# Films that contain carbon and their electron affinity, band gap and ionisation energy

Here we collect 6 films that contain carbon. For each one the table gives the electron affinity, band gap and ionisation energy, calculated with PBEsol using the unnamed plane-wave code.

| crystal | crystal structure | film | electron affinity (eV) | band gap (eV) | ionisation energy (eV) |
|---|---|---|---|---|---|
| SiC(100) | C2/m | 19.9 Å | 3.780 | 0.268 | 4.0 |
| Si5C(100) | I-4m2 | 3.6 Å, H-capped | 3.477 | 0.823 | 4.3 |
| Ag2CO3(001) | P2_1/m | 4.9 Å | 4.302 | 1.489 | 5.8 |
| Ge2SnC3(010) | Imm2 | 15.0 Å, H-capped | 2.729 | 1.507 | 4.2 |
| Hf2CN4(11-20) | P-3m1 | 8.8 Å | 3.061 | 1.927 | 5.0 |
| KCSN(010) | Pbcm | 13.1 Å | 1.897 | 4.061 | 6.0 |

The largest band gap in the table belongs to KCSN(010) (4.061 eV). The smallest band gap belongs to SiC(100) (0.268 eV). If you compare pairs of crystals, the one with the larger band gap mostly has the smaller electron affinity. Not every pair follows this. For Ag2CO3(001) the band gap is 1.489 eV and the electron affinity is 4.302 eV. For SiC(100) they are 0.268 eV and 3.780 eV. So the larger band gap here comes with the larger electron affinity. Ag2CO3(001) and Ge2SnC3(010) have nearly the same band gap (1.489 eV and 1.507 eV), but their electron affinity differs clearly: 4.302 eV against 2.729 eV.